**Table of maximum atomic spin moment and maximum gap near the Fermi level for point defects in crystals that contain oxygen**

The table below lists the maximum atomic spin moment and maximum gap near the Fermi level of 15 point defects in crystals that contain oxygen, calculated with vdW-DF-C09 in SIESTA. Before these calculations, the structures had been relaxed with another method, r2SCAN.

| crystal | crystal structure | defect | max. spin moment of an atom (μB) | max. gap near the Fermi level (eV) |
|---|---|---|---|---|
| Ba2ZrPbO6 | I4/m | 16.7% N | 0.71 | 0.87 |
| MnGeO3 | R-3 | Au-doped, cell of 40 atoms | 4.48 | 0.96 |
| LuYTa2O8 | C2 | Mo-doped, cell of 24 atoms | 0.72 | 2.45 |
| ZrHfSi2O8 | Cm | 25% V | 0.92 | 1.96 |
| LiNbO3 | R3c | Ca-doped, cell of 40 atoms | 0.68 | 2.70 |
| LaYO3 | R32 | Ba-doped, cell of 30 atoms | 0.12 | 3.82 |
| SiO2 | P3_221 | Al-doped, cell of 27 atoms | 0.22 | 5.57 |
| CaMgC2O6 | R-3 | B-doped, cell of 40 atoms | 0.28 | 4.86 |
| Zr2HfTiO8 | Cmmm | N-doped, cell of 24 atoms | 0.61 | 1.79 |
| ScZnGaO4 | R3m | Zn vacancy, cell of 27 atoms | 0.49 | 2.49 |
| Li3TaO4 | I-43m | Zn-doped, cell of 32 atoms | 0.37 | 3.22 |
| Na2MgC2O6 | R-3 | Hg-doped, cell of 44 atoms | 0.44 | 2.42 |
| K2MoO4 | C2/m | Sr-doped, cell of 28 atoms | 0.55 | 3.62 |
| Sc2AlGaO6 | R3 | Al vacancy, cell of 39 atoms | 0.52 | 3.84 |
| SrWO4 | I4_1/a | N-doped, cell of 24 atoms | 0.73 | 3.07 |

- Of all crystals in the table, Au-doped MnGeO3 has the largest maximum atomic spin moment (4.48 μB), and Ba-doped LaYO3 has the smallest maximum atomic spin moment (0.12 μB).
- On the whole, the maximum gap near the Fermi level falls as the maximum atomic spin moment rises: where the maximum atomic spin moment is larger, the maximum gap near the Fermi level is mostly smaller.
- One exception is N-doped SrWO4, whose maximum atomic spin moment of 0.73 μB is larger than the 0.61 μB of N-doped Zr2HfTiO8, whilst its maximum gap near the Fermi level, 3.07 eV, is larger than 1.79 eV.
- The tendency is broken once more by ZrHfSi2O8 with 25% V and Ba2ZrPbO6 with 16.7% N. Although the maximum atomic spin moment of ZrHfSi2O8 with 25% V is larger (0.92 μB against 0.71 μB), the maximum gap near the Fermi level of ZrHfSi2O8 with 25% V is larger, with 1.96 eV against 0.87 eV.